Calculated values of ionisation energy, electron affinity, minimum direct gap and surface energy for films with (11-20) faces

For 14 films with (11-20) faces, the ionisation energy, electron affinity, minimum direct gap and surface energy were calculated with PBEsol, using Quantum ESPRESSO 7.5, and are given in the following table.

| crystal | crystal structure | film | ionisation energy (eV) | electron affinity (eV) | minimum direct gap (eV) | surface energy (J/m²) |
|---|---|---|---|---|---|---|
| KMgAs(11-20) | P6_3mc | 4.5 Å | 2.995 | 2.0 | 1.029 | 0.4 |
| Zn2TeS(11-20) | R3m | 4.0 Å | 5.731 | 3.1 | 2.648 | 0.2 |
| Zn5TeSe2S2(11-20) | R3m | 4.0 Å | 5.768 | 3.1 | 2.648 | 0.3 |
| Ga2PN(11-20) | P3m1 | 3.5 Å | 5.521 | 3.2 | 2.277 | 0.4 |
| LaGaO3(11-20) | R-3c | 8.3 Å | 6.239 | 3.5 | 2.814 | 1.1 |
| Zn3SeS2(11-20) | R3m | 5.8 Å | 6.040 | 3.5 | 2.513 | 0.5 |
| SnPbTeSe(11-20) | R3m | 8.7 Å | 4.613 | 3.9 | 0.786 | 0.3 |
| In2AsP(11-20) | R3m | 8.4 Å | 5.062 | 4.0 | 1.047 | 0.6 |
| Zn3HgS4(11-20) | P3m1 | 9.6 Å | 5.803 | 4.2 | 1.638 | 0.3 |
| GaInBAs3(11-20) | P3m1 | 7.8 Å | 4.971 | 4.3 | 0.920 | 0.3 |
| ZnBe3Se2S2(11-20) | R3m | 5.4 Å | 6.075 | 4.3 | 1.806 | 0.5 |
| In3SbPN(11-20) | P3m1 | 8.1 Å | 4.627 | 4.4 | 0.309 | 0.3 |
| In2SbAs(11-20) | R3m | 6.7 Å | 4.752 | 4.5 | 0.525 | 0.5 |
| Al3P2N(11-20) | P3m1 | 5.4 Å | 5.401 | 4.7 | 0.738 | 0.8 |

The electron affinity ranges from 2.0 eV for KMgAs(11-20) to 4.7 eV for Al3P2N(11-20). Crystals with a larger minimum direct gap tend to have a smaller electron affinity. Of LaGaO3(11-20) and KMgAs(11-20), it is LaGaO3(11-20) that has the larger minimum direct gap (2.814 eV, against 1.029 eV for KMgAs(11-20)). Its electron affinity, however, is larger: 3.5 eV against 2.0 eV.